### Computed bulk modulus, mean nearest-neighbour distance and elastic constant C33 for crystals of space group P4_2/nmc

Calculations with rVV10 in the unnamed code supply the bulk modulus, mean nearest-neighbour distance and elastic constant C33 of 8 crystals of space group P4_2/nmc, which the following table sets side by side.

```
crystal  bulk modulus (GPa)  mean nearest-neighbour distance (Å)  C33 (GPa)
MgI2                   15.4                                 2.76       18.6
CdI2                   16.6                                 2.85       19.4
HgI2                   17.4                                 2.88       20.0
ZnI2                   18.7                                 2.66       22.1
CuI2                   22.9                                 2.58       24.8
SnS2                   31.2                                 2.46       28.9
GeS2                   34.9                                 2.28       32.1
SiS2                   37.4                                 2.18       33.1
```

HgI2 has the largest mean nearest-neighbour distance in the table, 2.88 Å, while SiS2 has the smallest, 2.18 Å. Sort the crystals by mean nearest-neighbour distance, and their bulk moduli mostly run the other way. Compare HgI2 with MgI2. The mean nearest-neighbour distance is larger for HgI2, 2.88 Å against 2.76 Å, and still the bulk modulus of HgI2 is higher: 17.4 GPa against 15.4 GPa. The mean nearest-neighbour distance climbs steadily down the group, as the series SiS2 2.18 Å, GeS2 2.28 Å, SnS2 2.46 Å shows.